**Table of ionisation energy, minimum direct gap and electron affinity for films that contain arsenic**

This table covers 11 films that contain arsenic. For each one it gives the ionisation energy, minimum direct gap and electron affinity. We calculated these with PW91, using GPAW. Before these calculations, the structures had been relaxed with a different method, PBE.

```
crystal            crystal structure                     film  ionisation energy (eV)  minimum direct gap (eV)  electron affinity (eV)
Al2GaSbAs2(010)                    –  12 Å, Sb at the surface                   4.633                    0.926                     4.0
In2BiAs(110)                       –  10 Å, As at the surface                   4.651                    0.187                     4.5
AlGa2Sb2As(010)                    –   9 Å, As at the surface                   4.722                    0.788                     4.0
Al2Ga4Sb4AsP(010)                  –    9 Å, P at the surface                   4.751                    0.664                     4.1
AlGaAsN(11-20)                   R3m                    5.3 Å                   4.868                    0.599                     4.3
AlGaInAs3(010)                     –  10 Å, As at the surface                   5.012                    0.929                     4.2
GaIn2As2P(100)                  Imm2                    8.4 Å                   5.037                    0.980                     4.1
Ga2AsP(110)                   Pmc2_1                    6.9 Å                   5.212                    1.410                     3.9
Ga5AsP4(100)                    Imm2                    5.9 Å                   5.391                    0.743                     4.9
AlIn2AsP2(11-20)                P3m1                    4.2 Å                   5.447                    2.052                     3.5
Al3Ga2As2P3(100)                Imm2                    4.0 Å                   5.756                    2.064                     3.7
```

- In most cases, a larger electron affinity goes with a smaller minimum direct gap. There may be exceptions.
- The trend does not hold for AlGaInAs3(010) and AlGa2Sb2As(010). AlGaInAs3(010) has an electron affinity of 4.2 eV and AlGa2Sb2As(010) one of 4.0 eV. Still, the minimum direct gap of AlGaInAs3(010) is larger: 0.929 eV against 0.788 eV.
- Taking only the 7 crystals that contain aluminium, the mean electron affinity is 4.0 eV. Taking all the others, it is 4.3 eV.
- The electron affinity is largest for Ga5AsP4(100), at 4.9 eV. It is smallest for AlIn2AsP2(11-20), at 3.5 eV.